Computed minimum direct gap and lattice parameter a of crystals of space group I2_12_12_1 that contain phosphorus

The following table presents the minimum direct gap and lattice parameter a of 6 crystals of space group I2_12_12_1 that contain phosphorus, as calculated with PBE using VASP 6.6.1.

```
crystal  minimum direct gap (eV)  a (Å)
ZnSnAsP                    0.172   5.80
GaInAsP                    0.293   5.85
AlGaSbP                    0.417   5.85
ZnGeAsP                    0.552   5.60
GaCuPCl                    1.019   5.65
ZnSiAsP                    1.270   5.52
```

The table shows a tendency for the minimum direct gap to decrease as the lattice parameter a increases, such that crystals with a larger lattice parameter a mostly have a smaller minimum direct gap. AlGaSbP and ZnSnAsP do not follow the tendency. The lattice parameter a is 5.85 Å for AlGaSbP and 5.80 Å for ZnSnAsP, so larger for AlGaSbP, while the minimum direct gap of AlGaSbP (0.417 eV) is larger than that of ZnSnAsP (0.172 eV). In the series ZnSiAsP 5.52 Å, ZnGeAsP 5.60 Å, ZnSnAsP 5.80 Å, a single element is replaced by the next one down its group of the periodic table, and the lattice parameter a rises at each step. On average, the lattice parameter a is 5.64 Å for the 3 crystals that contain zinc and 5.78 Å for the others.